Computed formation energy, density and volume per atom across crystals of space group Immm that contain oxygen

Calculations with SevenNet-l3i5 in SevenNet 0.13.0 give the formation energy, density and volume per atom of 7 crystals of space group Immm that contain oxygen, collected in the table below. Of all the numbers in the table, only the mean atomic mass is fixed by the formula instead of calculated.

```json
[
  {"crystal": "Li2PdO2", "formation energy (eV/atom)": -1.3497, "density (g/cm³)": 4.692, "volume per atom (Å³)": 10.78, "mean atomic mass (u)": 30.5},
  {"crystal": "SiSnPb2O8", "formation energy (eV/atom)": -1.3544, "density (g/cm³)": 7.685, "volume per atom (Å³)": 12.41, "mean atomic mass (u)": 57.4},
  {"crystal": "Mg2HgO3", "formation energy (eV/atom)": -1.7192, "density (g/cm³)": 7.040, "volume per atom (Å³)": 11.68, "mean atomic mass (u)": 49.5},
  {"crystal": "SiGeSn2O8", "formation energy (eV/atom)": -1.7816, "density (g/cm³)": 6.057, "volume per atom (Å³)": 10.65, "mean atomic mass (u)": 38.8},
  {"crystal": "Mg2CdO3", "formation energy (eV/atom)": -2.0698, "density (g/cm³)": 5.217, "volume per atom (Å³)": 11.09, "mean atomic mass (u)": 34.8},
  {"crystal": "Mg2ZnO3", "formation energy (eV/atom)": -2.2383, "density (g/cm³)": 4.556, "volume per atom (Å³)": 9.84, "mean atomic mass (u)": 27.0},
  {"crystal": "Ti2SiGeO8", "formation energy (eV/atom)": -2.5405, "density (g/cm³)": 4.589, "volume per atom (Å³)": 9.78, "mean atomic mass (u)": 27.0}
]
```

By and large, the higher the mean atomic mass, the higher the density. SiSnPb2O8 tops the list for density with 7.685 g/cm³, while Mg2ZnO3 comes last with 4.556 g/cm³. Consider Mg2ZnO3 4.556 g/cm³, Mg2CdO3 5.217 g/cm³, Mg2HgO3 7.040 g/cm³. Each step replaces one element by the one below it in the periodic table, and each step raises the density.